The density of states near the Fermi level and volume per atom were calculated for 8 crystals of three elements. The method is PBEsol. The program is the unnamed code. The calculations do not give the mean atomic mass. The formula does.

| crystal | mean atomic mass (u) | DOS within 0.2 eV of the Fermi level (states/eV per atom) | volume per atom (Å³) |
|---|---|---|---|
| MnFe2Co (P4mm) | 56.4 | 0.76 | 10.882 |
| CoNiRu2 (Pmmm) | 79.9 | 1.25 | 11.870 |
| MoSiGe (F222) | 65.6 | 0.31 | 14.054 |
| Al6WMo (P4/mmm) | 55.2 | 0.75 | 14.881 |
| FeCuSe2 (R-3m) | 69.3 | 0.70 | 15.825 |
| TiNbAl2 (I-4m2) | 48.7 | 0.68 | 16.182 |
| Li2AsCl (P-6m2) | 31.1 | 0.09 | 18.237 |
| InAuPd (half-Heusler) | 139.4 | 0.44 | 20.340 |

The volume per atom and the density of states near the Fermi level tend to move in opposite directions. A larger volume per atom mostly goes with a lower density of states near the Fermi level. FeCuSe2 is an exception. Its volume per atom is larger than that of MoSiGe (15.825 Å³ against 14.054 Å³). But its density of states near the Fermi level is higher: 0.70 states/eV per atom against 0.31 states/eV per atom. The volume per atom is largest for InAuPd (20.340 Å³) and smallest for MnFe2Co (10.882 Å³).